We start from a table of 12 crystals that contain gallium. The columns give the Young's modulus, density and maximum zone-centre phonon frequency without LO shift, which were obtained from SevenNet-0 calculations run in SevenNet.

| crystal | structure | Young's modulus (GPa) | density (g/cm³) | max. phonon at Γ, no LO shift (cm⁻¹) |
|---|---|---|---|---|
| GaInBi2O6 | P-6m2 | 104.6 | 7.83 | 595.36 |
| GaInSb2 | C2/m | 35.3 | 6.76 | 108.44 |
| YGaN2 | P4/mmm | 251.6 | 6.12 | 557.35 |
| AlGaAg2O4 | Pc | 54.3 | 5.71 | 782.72 |
| ScAl2GaSb4 | P4/mmm | 47.1 | 5.54 | 180.95 |
| Ga2In2SiO8 | C2/m | 154.1 | 5.37 | 837.95 |
| Al3GaIn2N6 | Cm | 216.8 | 5.16 | 696.06 |
| TiGaInAs3 | P3m1 | 38.3 | 4.94 | 250.23 |
| AlGa3Sb2As2 | Pmm2 | 50.5 | 4.89 | 306.86 |
| Zn2Al3GaO8 | Cm | 155.1 | 4.71 | 786.83 |
| Ga2AsP | P-4m2 | 77.8 | 4.60 | 314.51 |
| AlGa2AsP2 | P3m1 | 81.8 | 3.88 | 392.48 |

Reading down the maximum zone-centre phonon frequency without LO shift column, Ga2In2SiO8 has the highest value at 837.95 cm⁻¹, and GaInSb2 has the lowest at 108.44 cm⁻¹. There is a clear tendency here: where the maximum zone-centre phonon frequency without LO shift is higher, the Young's modulus is usually higher too. Compare AlGaAg2O4 and YGaN2. AlGaAg2O4 has the higher maximum zone-centre phonon frequency without LO shift, 782.72 cm⁻¹ against 557.35 cm⁻¹. But its Young's modulus, 54.3 GPa, is lower than the 251.6 GPa of YGaN2. Look at AlGaAg2O4 next to Zn2Al3GaO8: a maximum zone-centre phonon frequency without LO shift of 782.72 cm⁻¹ against 786.83 cm⁻¹ is hardly a difference, but a Young's modulus of 54.3 GPa against 155.1 GPa clearly is. Splitting the table helps here. The 4 crystals that contain oxygen average 750.72 cm⁻¹ in maximum zone-centre phonon frequency without LO shift, while the rest average 350.86 cm⁻¹.